Table of transverse speed of sound, density and basal-plane thermal expansion coefficient at 300 K for crystals of space group P4/mmm

The values in the table are computed ones: the transverse speed of sound, density and basal-plane thermal expansion coefficient at 300 K of 15 crystals of space group P4/mmm, from PET-OMAD-S runs in UPET. The mean atomic mass is included for reference and is simply worked out from the formula of each crystal.

| crystal | mean atomic mass (u) | transverse speed of sound (km/s) | density (g/cm³) | basal-plane thermal expansion coefficient at 300 K (×10⁻⁶/K) |
|---|---|---|---|---|
| Cd3SnS4 | 73 | 2.309 | 5.89 | 19 |
| HfTaC2 | 96 | 3.484 | 13.84 | 6 |
| HfTiCN | 63 | 4.250 | 9.75 | 7 |
| GaAlN2 | 31 | 5.415 | 5.83 | 9 |
| Cd3SnTe4 | 121 | 1.758 | 7.20 | 20 |
| NbAlRu2 | 81 | 3.523 | 9.32 | 6 |
| ZrHf3N4 | 85 | 3.505 | 12.35 | 6 |
| NbWSi4 | 65 | 4.179 | 7.76 | 8 |
| VWSi4 | 58 | 4.537 | 7.42 | 8 |
| K2PtCl4 | 59 | 1.587 | 3.45 | 27 |
| ZrTaC2 | 74 | 3.925 | 10.51 | 6 |
| Cd3SnSe4 | 96 | 1.995 | 6.89 | 18 |
| Al3Ag | 47 | 2.678 | 4.86 | 22 |
| Hg2Ir | 198 | 1.788 | 15.74 | 8 |
| TiTaC2 | 63 | 4.125 | 10.06 | 7 |

Averaged over the 3 crystals that contain cadmium, the basal-plane thermal expansion coefficient at 300 K is 19 ×10⁻⁶/K. For the remaining crystals the average is 10 ×10⁻⁶/K. Most crystals with a larger basal-plane thermal expansion coefficient at 300 K show a lower density, but this holds as a tendency rather than a rule. An example that breaks the trend is Hg2Ir, which has a larger basal-plane thermal expansion coefficient at 300 K than NbAlRu2 (8 ×10⁻⁶/K and 6 ×10⁻⁶/K) but a density that is higher (15.74 g/cm³ and 9.32 g/cm³). Cd3SnTe4 and GaAlN2 do not follow the tendency either. With 20 ×10⁻⁶/K for Cd3SnTe4 and 9 ×10⁻⁶/K for GaAlN2, the basal-plane thermal expansion coefficient at 300 K is larger for Cd3SnTe4, while the density is higher for Cd3SnTe4, at 7.20 g/cm³ against 5.83 g/cm³.